**Crystals of two elements: calculated formation energy, mean nearest-neighbour distance and density of states near the Fermi level**

For 7 crystals of two elements I computed formation energy, mean nearest-neighbour distance and density of states near the Fermi level at the PW91 level in VASP. The table gives the values. The mean atomic mass is not a result of the calculations. It follows directly from the formula.

```
crystal	structure	formation energy (eV/atom)	mean nearest-neighbour distance (Å)	mean atomic mass (u)	DOS within 0.2 eV of the Fermi level (states/eV per atom)
NbSi2	P6_222	-0.5094	2.596	49.7	0.4
TiSi2	P6_222	-0.5025	2.581	34.7	0.4
VSi2	P6_222	-0.4360	2.493	35.7	0.6
TaSi2	P6_222	-0.4318	2.587	79.0	0.4
HfCo	CsCl type	-0.4139	2.731	118.7	1.0
Ti3W	P4/mmm	0.0550	2.754	81.9	1.8
MgNb2	P6_3/mmc	0.3230	2.770	70.0	0.8
```

- The mean density of states near the Fermi level is 0.5 states/eV per atom for the 4 crystals that contain silicon and 1.2 states/eV per atom for those that do not.
- On the whole, a higher density of states near the Fermi level goes with a higher formation energy in this table.
- This does not hold for VSi2 and TaSi2. Although VSi2 has the higher density of states near the Fermi level (0.6 states/eV per atom against 0.4 states/eV per atom), its formation energy of -0.4360 eV/atom is lower than that of TaSi2, -0.4318 eV/atom.